### Elastic constant C44, Poisson's ratio and lattice parameter a for a set of crystals of space group P6/mmm that contain germanium

Table contents: elastic constant C44, Poisson's ratio and lattice parameter a of 9 crystals of space group P6/mmm that contain germanium, from MACE-MPA-0 calculations performed with MACE.

```
crystal   C44 (GPa)  Poisson's ratio   a (Å)
BaGe5          28.1           0.3094  4.8360
ScRe6Ge6       32.0           0.3829  5.3967
CdCo6Ge6       34.6           0.3360  5.1120
MnIrGe2        52.3           0.2847  5.3129
GaRu3Ge2       56.2           0.3553  5.4461
NbCo6Ge6       60.8           0.3095  5.0696
TaCo6Ge6       63.7           0.3185  5.0521
MnCoGe2        71.7           0.2562  5.0140
GaCo3Ge2       76.7           0.2717  5.0345
```

- Crystals with a higher Poisson's ratio tend to have a larger lattice parameter a.
- For TaCo6Ge6 and MnIrGe2 the trend does not hold: TaCo6Ge6 has the higher Poisson's ratio (0.3185, 0.2847 for MnIrGe2), and its lattice parameter a of 5.0521 Å is smaller than the 5.3129 Å of MnIrGe2.
- The 5 crystals that contain cobalt have a mean lattice parameter a of 5.0564 Å, against 5.2479 Å for the remainder.
- Among the listed crystals, lattice parameter a is largest for GaRu3Ge2 (5.4461 Å) and smallest for BaGe5 (4.8360 Å).